The table below lists the change in volume per atom, substitution energy and distance to the site's neighbours of 16 point defects in crystals that contain phosphorus, calculated with PBE in VASP.

\begin{tabular}{lrrrrr}
\hline
crystal & crystal structure & defect & change in volume (\%) & substitution energy (eV) & mean distance to neighbours (Å) \\
\hline
Al4AsP3 & R3m & C-doped, cell of 32 atoms & -4.1 & 2.0 & 2.02 \\
K2NaInP2 & C2/c & Mg-doped, cell of 24 atoms & -1.1 & 0.1 & 2.66 \\
MoP2 & P6\_3/mmc & V-doped, cell of 24 atoms & -1.1 & 0.1 & 2.37 \\
In3AsP2 & P3m1 & Cd-doped, cell of 24 atoms & -0.6 & 0.8 & 2.62 \\
Ga4InAs3P2 & R3m & Ge-doped, cell of 40 atoms & -0.3 & 0.6 & 2.50 \\
ZrRuP & P-62m & Cu-doped, cell of 27 atoms & -0.2 & 0.8 & 2.78 \\
Al2Ga3P5 & R3m & S-doped, cell of 30 atoms & 0.4 & 0.5 & 2.46 \\
Al2SbP & Ima2 & Si-doped, cell of 32 atoms & 0.5 & 1.7 & 2.47 \\
TaNbP2 & P-6m2 & Hf-doped, cell of 36 atoms & 0.8 & -0.2 & 2.59 \\
Au2P3 & C2/m & Cd-doped, cell of 30 atoms & 1.0 & 0.6 & 2.51 \\
Al3B2P5 & Imm2 & S-doped, cell of 30 atoms & 1.4 & 0.6 & 2.37 \\
AlIn2As2P & P3m1 & Pb-doped, cell of 24 atoms & 2.2 & 1.3 & 2.76 \\
GaInAsP & R3m & Sn-doped, cell of 32 atoms & 2.3 & 1.8 & 2.70 \\
AlGa2PN2 & Cm & Si-doped, cell of 24 atoms & 2.9 & 0.3 & 1.94 \\
InBP2 & P-4m2 & Al-doped, cell of 32 atoms & 3.4 & -2.0 & 2.42 \\
B2PN & Cm & Si-doped, cell of 32 atoms & 4.6 & 1.9 & 1.98 \\
\hline
\end{tabular}

No clear relation between the distance to the site's neighbours and the substitution energy was found in this table. The upper end of the substitution energy range was 2.0 eV, for C-doped Al4AsP3. The lower end was -2.0 eV, for Al-doped InBP2. The 5 crystals that contain arsenic had a mean substitution energy of 1.3 eV, the others one of 0.4 eV. Only neutral defects were considered. The energies given assumed that atoms were exchanged with the pure elements.